The following table gives calculated distance to the site's neighbours, maximum gap near the Fermi level and change in volume per atom for 7 point defects in crystals that contain barium. The calculations used PBE and were carried out with Quantum ESPRESSO.

| crystal | crystal structure | defect | mean distance to neighbours (Å) | max. gap near the Fermi level (eV) | change in volume (%) |
|---|---|---|---|---|---|
| BaCa2AsP | P4mm | S-doped, cell of 30 atoms | 2.85 | 1.6 | −0.01 |
| BaCd2P2 | P-3m1 | Si-doped, cell of 30 atoms | 2.69 | 0.5 | 0.49 |
| BaCdSbF | P4/nmm | 25% Te | 3.05 | 0.3 | 1.32 |
| BaZrO3 | cubic perovskite | Bi-doped, cell of 40 atoms | 2.22 | 1.3 | 1.50 |
| Ba2ZrTiO6 | P4mm | Cl-doped, cell of 40 atoms | 2.49 | 2.5 | 4.78 |
| BaTiO3 | Amm2 | 8.33% Cl | 2.44 | 1.9 | 6.05 |
| BaF2 | fluorite | 25% Cs | 2.92 | 6.4 | 6.21 |

Within the table, the maximum gap near the Fermi level is largest for BaF2 with 25% Cs, at 6.4 eV, and smallest for BaCdSbF with 25% Te, at 0.3 eV. As a tendency, the maximum gap near the Fermi level is larger for crystals whose change in volume per atom is larger. The tendency does not hold for BaCdSbF with 25% Te and S-doped BaCa2AsP. Although the change in volume per atom of BaCdSbF with 25% Te is larger (1.32 % compared with −0.01 %), its maximum gap near the Fermi level, 0.3 eV, is smaller than that of S-doped BaCa2AsP, 1.6 eV.